Listed are 10 crystals of space group P3m1 that contain nitrogen and their Fermi velocity and density of states near the Fermi level. The calculations used SCAN and were carried out in VASP. The crystal structures were relaxed beforehand with PBEsol. The mean atomic mass is not a calculated result. It follows from the chemical formula. These are calculated crystals, and the calculations do not show that all of them can be made. Some have never existed outside of paper.

```
crystal  mean atomic mass (u)  mean Fermi velocity (×10⁵ m/s)  DOS within 0.2 eV of the Fermi level (states/eV per atom)
TaNbCN                   75.0                           3.971                                                      0.476
TaWN2                    98.2                           2.887                                                      0.719
TaVCN                    64.5                           3.067                                                      0.620
ZrTaCN                   74.5                           2.991                                                      0.661
MnSnPN                   54.7                           3.722                                                      0.341
TaNbN2                   75.5                           3.455                                                      0.230
WMoN2                    77.0                           3.873                                                      0.610
CrWN2                    66.0                           3.284                                                      0.313
GaInAsN                  68.4                           4.548                                                      0.299
HfTaCN                   96.4                           3.355                                                      0.611
```

The density of states near the Fermi level mostly runs against the Fermi velocity. A higher Fermi velocity usually comes with a lower density of states near the Fermi level. Not every crystal fits. TaNbCN has the higher Fermi velocity (3.971 ×10⁵ m/s, against 3.455 ×10⁵ m/s for TaNbN2) but the higher density of states near the Fermi level (0.476 states/eV per atom, against 0.230 states/eV per atom). Likewise, WMoN2 has a higher Fermi velocity than CrWN2 (3.873 ×10⁵ m/s against 3.284 ×10⁵ m/s), while its density of states near the Fermi level is higher (0.610 states/eV per atom against 0.313 states/eV per atom).